### Computed distance to the site's neighbours and change in volume per atom for point defects in crystals that contain tin

This table covers 13 point defects in crystals that contain tin. The distance to the site's neighbours and change in volume per atom shown for each were computed with PBEsol, and the runs were done in CP2K.

| crystal | crystal structure | defect | mean distance to neighbours (Å) | change in volume (%) |
|---|---|---|---|---|
| Si5Sn | P3m1 | 20% Ga | 2.44 | 2.232 |
| SnTe | rock salt | I-doped, cell of 32 atoms | 3.31 | 1.079 |
| ZnSnSb2 | I-42d | Ge-doped, cell of 40 atoms | 2.72 | -0.987 |
| Si3Ge3Sn2 | P3m1 | 12.5% In | 2.56 | -0.410 |
| TiSnS4 | Imma | Zr-doped, cell of 36 atoms | 2.55 | -0.505 |
| Cd2SnO4 | Imma | In-doped, cell of 28 atoms | 2.15 | 0.294 |
| Ge5SnTe4Se2 | Cm | 10% C | 2.87 | -2.250 |
| Ca3SnO | Pm-3m | 25% Bi | 3.44 | 0.459 |
| Si2GeSn | Pmm2 | In-doped, cell of 24 atoms | 2.75 | 1.865 |
| SnSe | rock salt | 25% Bi | 3.03 | 1.729 |
| Si3Sn | P2/m | 8.33% P | 2.50 | -0.491 |
| InNi3Sn2 | P6/mmm | Mg-doped, cell of 36 atoms | 2.66 | -0.224 |
| Si3GeSn4 | Pmm2 | 8.33% As | 2.67 | 0.781 |

The distance to the site's neighbours and the change in volume per atom do not show any clear connection across these crystals. The distance to the site's neighbours spans from 2.15 Å for In-doped Cd2SnO4 to 3.44 Å for Ca3SnO with 25% Bi. The crystals Ge-doped ZnSnSb2 and In-doped Si2GeSn have nearly the same distance to the site's neighbours, 2.72 Å and 2.75 Å, but clearly different values of change in volume per atom, -0.987 % and 1.865 %.